### The density, Grüneisen parameter, entropy at 298 K and Young's modulus of crystals of space group Imm2

None of the values in this table are measured. The density, Grüneisen parameter, entropy at 298 K and Young's modulus of these 6 crystals of space group Imm2 come from PBEsol calculations carried out in Quantum ESPRESSO.

| crystal | density (g/cm³) | Grüneisen parameter at 300 K | entropy at 298 K (J/(K·mol of atoms)) | Young's modulus (GPa) |
|---|---|---|---|---|
| B3Sb2As | 5.934 | 0.8 | 19 | 228.09 |
| Sc3AlN4 | 3.663 | 1.5 | 15 | 195.49 |
| B3P2N | 3.153 | 0.9 | 8 | 436.06 |
| AlB2P3 | 2.771 | 0.6 | 14 | 225.93 |
| Al2BP3 | 2.546 | 0.6 | 18 | 155.46 |
| Mg4H5F3 | 2.101 | 0.7 | 14 | 94.62 |

The Young's modulus runs from 94.62 GPa for Mg4H5F3 up to 436.06 GPa for B3P2N. On the whole, Young's modulus and density move in the same direction here. Crystals with a higher Young's modulus mostly show a higher density.

B3P2N and B3Sb2As run against this: B3P2N has the higher Young's modulus (436.06 GPa against 228.09 GPa), yet its density is lower (3.153 g/cm³ against 5.934 g/cm³). A similar Young's modulus does not mean a similar density. For B3Sb2As the values are 228.09 GPa and 5.934 g/cm³, for AlB2P3 they are 225.93 GPa and 2.771 g/cm³. Among the crystals that contain phosphorus, of which there are 3, the Young's modulus averages 272.48 GPa. The rest of the table averages 172.73 GPa.